# Density, bulk modulus and shear modulus for a set of crystals that contain arsenic

With PET-OMat-S in UPET 0.3.1, the density, bulk modulus and shear modulus were calculated for 15 crystals that contain arsenic. The table collects the results.

```
crystal	structure	density (g/cm³)	bulk modulus (GPa)	shear modulus (GPa)
In4B4Sb5As3	Pmm2	5.7	59	18.3
GaIn3Sb2As2	R3m	5.3	43	22.0
Mg6Sb2AsP	C2/m	3.2	44	23.4
Ga2In3Sb3As2	Imm2	5.3	43	23.4
AlGa3In2Sb4As2	Cm	5.1	44	26.1
AlIn4As5	Cm	5.0	51	27.8
LuSbAs	C2	8.5	68	33.2
Al3SbAsP	C222_1	3.5	64	35.7
SrCoAgAs2	P4/nmm	6.9	79	37.6
Cr3FeAs4	P2/m	6.7	98	42.2
Al4GaBAs6	Cm	4.0	72	43.4
Al3Ga3As2N4	Cm	4.7	115	57.3
Al5GaAsPN4	P3	3.6	125	72.4
TaNbSbAs2P	Cm	8.3	112	73.7
LaFe2Ir2As12	C2/m	8.3	120	89.1
```

Of all entries, LuSbAs has the highest density (8.5 g/cm³) and Mg6Sb2AsP the lowest (3.2 g/cm³). No clear connection between bulk modulus and density can be seen in these data. Averaged over the 6 crystals that contain aluminium, the density is 4.3 g/cm³, against 6.5 g/cm³ for the rest.